Exercise: comparing volume per atom, band gap and lattice parameter c across crystals of space group Imm2 that contain nitrogen

For this exercise, 8 crystals of space group Imm2 that contain nitrogen were calculated with PBE+D3(BJ) in Quantum ESPRESSO 7.5, and the table gives their volume per atom, band gap and lattice parameter c.

| crystal | volume per atom (Å³) | band gap (eV) | c (Å) |
|---|---|---|---|
| B3SbN4 | 13.126 | 0.000 | 6.162 |
| GaB3P2N2 | 14.174 | 1.295 | 5.097 |
| InB3P2N2 | 14.213 | 0.357 | 5.523 |
| AlB3P2N2 | 14.014 | 1.050 | 5.007 |
| AgS2N | 17.584 | 0.000 | 5.222 |
| Ga4PN3 | 13.606 | 0.302 | 6.123 |
| AgSe2N | 19.518 | 0.000 | 5.349 |
| AgNO2 | 14.007 | 1.336 | 5.091 |

Here the band gap and the lattice parameter c tend to move in opposite directions. Check InB3P2N2 and AgS2N for yourself. InB3P2N2 has the larger band gap (0.357 eV, against 0.000 eV for AgS2N), yet its lattice parameter c (5.523 Å) is larger than that of AgS2N (5.222 Å). In the series AlB3P2N2 1.050 eV, GaB3P2N2 1.295 eV, InB3P2N2 0.357 eV, only one element changes, but the band gap neither rises nor falls all the way.

These results do not settle whether each crystal can be made, and a few of them exist only on paper.